# Calculated gap between filled and empty levels and maximum shift of a host atom of oxygen vacancies

For 11 oxygen vacancies, the table gives the gap between filled and empty levels and maximum shift of a host atom as PBEsol calculations in the unnamed code yield them.

| crystal | crystal structure | defect | gap between filled and empty levels (eV) | max. shift of a host atom (Å) |
|---|---|---|---|---|
| MoO3 | P2_1/c | O vacancy (site 2 of 6), cell of 31 atoms | 0.00 | 0.48 |
| TaNbO5 | Amm2 | O vacancy (next to 1 Nb and 1 Ta), +2.4% biaxial strain in the (001) plane, cell of 27 atoms | 0.12 | 0.44 |
| InAgSe2O8 | C2/m | O vacancy (site 1 of 3), cell of 35 atoms | 0.82 | 0.42 |
| Na2MoO4 | spinel | O vacancy, cell of 27 atoms | 1.42 | 0.35 |
| CdO | P4_2/mnm | O vacancy, cell of 31 atoms | 1.03 | 0.25 |
| TaAlPb2O6 | Pmm2 | O vacancy (site 4 of 5), cell of 39 atoms | 0.00 | 0.23 |
| Al3GaO6 | Cm | O vacancy (site 6 of 6), cell of 29 atoms | 2.58 | 0.22 |
| LuV4AgO12 | P-1 | O vacancy (site 6 of 6), cell of 35 atoms | 0.22 | 0.19 |
| HfTiO4 | C2/m | O vacancy (site 2 of 4), cell of 35 atoms | 0.62 | 0.17 |
| Li2NiO2 | Immm | O vacancy, cell of 44 atoms | 0.50 | 0.16 |
| ZrTiO4 | P2/c | O vacancy (next to 1 Ti and 2 Zr), cell of 35 atoms | 0.00 | 0.13 |

The gap between filled and empty levels and the maximum shift of a host atom show no clear relation in this table. At the top of the range in maximum shift of a host atom stands the O vacancy in MoO3 with 0.48 Å. At the bottom stands the O vacancy in ZrTiO4 with 0.13 Å.